In the table that follows, each of 18 crystals that contain iron is listed with its elastic constant C13, Poisson's ratio and density, as calculated in MACE with MACE-MPA-0.

| crystal | C13 (GPa) | Poisson's ratio | density (g/cm³) |
|---|---|---|---|
| FeCuSe2 (P3m1) | 48.3 | 0.4043 | 5.38 |
| AlFe6Ge2 (P-62m) | 122.4 | 0.3922 | 7.47 |
| Fe3Co4Ni2Si3 (P-3m1) | 123.8 | 0.3916 | 7.50 |
| Fe5NiRh4 (P4/m) | 178.5 | 0.3782 | 9.33 |
| Fe9Pd2Pt (P4/mmm) | 138.6 | 0.3704 | 9.67 |
| Ta2FeRu (P4/mmm) | 200.1 | 0.3694 | 14.28 |
| FeNiSi4 (R-3m) | 101.3 | 0.3688 | 4.71 |
| Fe2Co4SiSb (R-3m) | 125.0 | 0.3561 | 8.51 |
| Fe2NiCu (P3m1) | 79.2 | 0.3482 | 8.20 |
| MnFe2Pd (P-6m2) | 62.0 | 0.3351 | 9.07 |
| FeCoNi (P3m1) | 92.4 | 0.3222 | 8.49 |
| Fe2Ni3Pt (P4/mmm) | 165.6 | 0.3216 | 10.91 |
| AlFe3N4 (R3m) | 58.0 | 0.3196 | 5.16 |
| CrFeNi2 (P4mm) | 136.3 | 0.3105 | 8.29 |
| FeCo2Ni (P4/mmm) | 143.8 | 0.3035 | 8.57 |
| Al3Fe4 (I4/mmm) | 102.1 | 0.2803 | 5.71 |
| FeCo3Si4 (R3) | 147.7 | 0.2608 | 6.70 |
| MnFe2 (P-3m1) | 25.5 | 0.2077 | 8.19 |

Sorting the crystals by density leaves the Poisson's ratio scattered, so within this table the two are not clearly related. Of all the crystals in the table, FeCuSe2 has the highest Poisson's ratio, 0.4043, and MnFe2 the lowest, 0.2077. A similar density does not guarantee a similar Poisson's ratio. For CrFeNi2 and MnFe2 the density is 8.29 g/cm³ and 8.19 g/cm³, but the Poisson's ratio is 0.3105 and 0.2077.